Calculated formation energy, density and volume per atom for crystals of space group Cm

This entry holds the formation energy, density and volume per atom of 9 crystals of space group Cm, as calculated with r2SCAN in the unnamed code.

```json
[
  {"crystal": "GeC", "formation energy (eV/atom)": 0.7172, "density (g/cm³)": 5.8, "volume per atom (Å³)": 12.03},
  {"crystal": "Ta2O5", "formation energy (eV/atom)": -3.0326, "density (g/cm³)": 8.2, "volume per atom (Å³)": 12.78},
  {"crystal": "Al4CoPd4", "formation energy (eV/atom)": -0.6476, "density (g/cm³)": 7.9, "volume per atom (Å³)": 13.91},
  {"crystal": "GaB5As6", "formation energy (eV/atom)": -0.0366, "density (g/cm³)": 5.3, "volume per atom (Å³)": 15.05},
  {"crystal": "Zr4Si7Ge", "formation energy (eV/atom)": -0.6508, "density (g/cm³)": 5.2, "volume per atom (Å³)": 16.95},
  {"crystal": "Ga6Sb5N", "formation energy (eV/atom)": -0.0675, "density (g/cm³)": 5.7, "volume per atom (Å³)": 25.41},
  {"crystal": "SrCa5Li3Pt3", "formation energy (eV/atom)": -0.5309, "density (g/cm³)": 4.3, "volume per atom (Å³)": 28.46},
  {"crystal": "Ge2Sb2Te4Se", "formation energy (eV/atom)": -0.0611, "density (g/cm³)": 5.8, "volume per atom (Å³)": 31.18},
  {"crystal": "Ca5MgSe6", "formation energy (eV/atom)": -1.9125, "density (g/cm³)": 2.9, "volume per atom (Å³)": 33.62}
]
```

On the whole, the density falls as the volume per atom rises: where the volume per atom is larger, the density is mostly lower. The tendency does not hold for Ge2Sb2Te4Se and Zr4Si7Ge. Although Ge2Sb2Te4Se has the larger volume per atom, 31.18 Å³ compared with 16.95 Å³, its density of 5.8 g/cm³ is higher than the 5.2 g/cm³ of Zr4Si7Ge. One might expect Ge2Sb2Te4Se to be less dense than Zr4Si7Ge, given its larger volume per atom. It is denser because its atoms are heavier on average: 108.7 u versus 52.8 u. With density being mean atomic mass over volume per atom, that is the full explanation. Ta2O5 has the highest density here, at 8.2 g/cm³, and Ca5MgSe6 the lowest, at 2.9 g/cm³.